### Crystals of space group P4/mbm: minimum optical phonon frequency, mean nearest-neighbour distance and density

Let's start with the table. It has 12 crystals of space group P4/mbm, and the minimum optical phonon frequency, mean nearest-neighbour distance and density for each come from calculations with PBEsol in the unnamed plane-wave code.

| crystal | min. optical phonon at Γ (cm⁻¹) | mean nearest-neighbour distance (Å) | density (g/cm³) |
|---|---|---|---|
| TiNb2Si2 | 137.4 | 2.50 | 6.3 |
| Ti2PdSi2 | 111.1 | 2.44 | 5.9 |
| Hf2TaSi2 | 99.3 | 2.56 | 11.7 |
| Zr2TaSi2 | 98.8 | 2.58 | 8.1 |
| Ti2TaSi2 | 88.6 | 2.49 | 7.4 |
| La2CdPd2 | 52.6 | 2.90 | 8.4 |
| La2Pd2Bi | 51.7 | 2.91 | 9.5 |
| Th3Pb2 | 50.1 | 3.19 | 12.1 |
| La2Pd2Pb | 48.4 | 2.92 | 9.5 |
| Th3Al2 | 43.0 | 3.00 | 9.4 |
| SrHfO3 | 38.1 | 2.18 | 7.7 |
| GeSeS | -73.8 | 2.44 | 5.1 |

If you sort by mean nearest-neighbour distance, you'll see that the density mostly goes up along with it, so a larger mean nearest-neighbour distance tends to come with a higher density. If you compare Th3Al2 with Hf2TaSi2, it goes against the trend. Th3Al2 has the larger mean nearest-neighbour distance (3.00 Å against 2.56 Å), and still its density (9.4 g/cm³) is lower than that of Hf2TaSi2 (11.7 g/cm³). Take Ti2TaSi2 7.4 g/cm³, Zr2TaSi2 8.1 g/cm³, Hf2TaSi2 11.7 g/cm³. Only one element changes, down the group, and the density climbs step by step. In this table, a negative frequency stands for an imaginary one. An imaginary frequency tells us the structure is not stable in this form.